Here 11 crystals of three elements are set out with their elastic constant C13, Poisson's ratio and minimum optical phonon frequency. None of these figures is measured: each was computed with SevenNet-0 in SevenNet 0.13.0.

\begin{tabular}{lrrrr}
\hline
crystal & structure & C13 (GPa) & Poisson's ratio & min. optical phonon at Γ (cm⁻¹) \\
\hline
Nb3MoN4 & P-6m2 & 248.42 & 0.39 & 64 \\
CoRuSi2 & P4/mmm & 187.91 & 0.40 & 60 \\
Al2CoRh & P4/mmm & 167.66 & 0.37 & 121 \\
Ta2SeC & P-6m2 & 159.06 & 0.36 & 75 \\
Fe5Ni2Pt3 & P4/mmm & 157.53 & 0.36 & 40 \\
TiSiC2 & R3m & 129.65 & 0.34 & 164 \\
Ca2ZnO3 & P-6m2 & 56.45 & 0.34 & 81 \\
GaAlP2 & R3m & 53.08 & 0.33 & 91 \\
Ca4HfO6 & R-3c & 47.39 & 0.31 & 86 \\
Ba3SeO2 & P-3m1 & 39.09 & 0.32 & 45 \\
CaZr4O8 & R-3m & 32.09 & 0.30 & 37 \\
\hline
\end{tabular}

As a general tendency, where the Poisson's ratio is higher, the elastic constant C13 is higher too. Compare CoRuSi2 with Nb3MoN4. The Poisson's ratio of CoRuSi2 is higher (0.40 against 0.39), while its elastic constant C13 is lower (187.91 GPa against 248.42 GPa). At one end of the range of Poisson's ratios stands CoRuSi2, with 0.40. At the other end is CaZr4O8, with 0.30.